**Computed substitution energy, change in volume per atom and distance to the site's neighbours of selected point defects in crystals that contain lithium**

Below are the substitution energy, change in volume per atom and distance to the site's neighbours of 7 point defects in crystals that contain lithium. They were calculated, not measured. The method was PET-MAD-S 1.6, and the program was UPET.

```
crystal     crystal structure                      defect  substitution energy (eV)  change in volume (%)  mean distance to neighbours (Å)
Li4ZnH3N3                Imm2  In-doped, cell of 44 atoms                      0.83                  3.12                             2.17
Li4ZnAg2Ge                R3m  Si-doped, cell of 32 atoms                      0.25                 −0.72                             2.65
Li2CdAu               Heusler  Ag-doped, cell of 32 atoms                      0.18                 −0.52                             2.67
Li7Mg                   P-6m2  Ag-doped, cell of 48 atoms                     −0.35                 −2.15                             2.95
Li5In4                  P-3m1  Cd-doped, cell of 36 atoms                      0.15                 −0.47                             3.10
Li2Sn5                 P4/mbm  Au-doped, cell of 28 atoms                      1.16                  0.68                             3.15
LiLaSb2                P4/nmm  Ca-doped, cell of 32 atoms                      1.10                 −0.16                             3.45
```

No crystal in the table exceeds the change in volume per atom of In-doped Li4ZnH3N3, which is 3.12 %. None falls below that of Ag-doped Li7Mg, which is −2.15 %. Crystals with a higher substitution energy mostly have a larger change in volume per atom as well. Compare Si-doped Li4ZnAg2Ge with Cd-doped Li5In4. Si-doped Li4ZnAg2Ge has the higher substitution energy of the two, 0.25 eV against 0.15 eV. Its change in volume per atom is still smaller, −0.72 % against −0.47 %. This pair is an exception.

The defect energies assume neutral defects. Atoms added or removed are exchanged with the pure elements.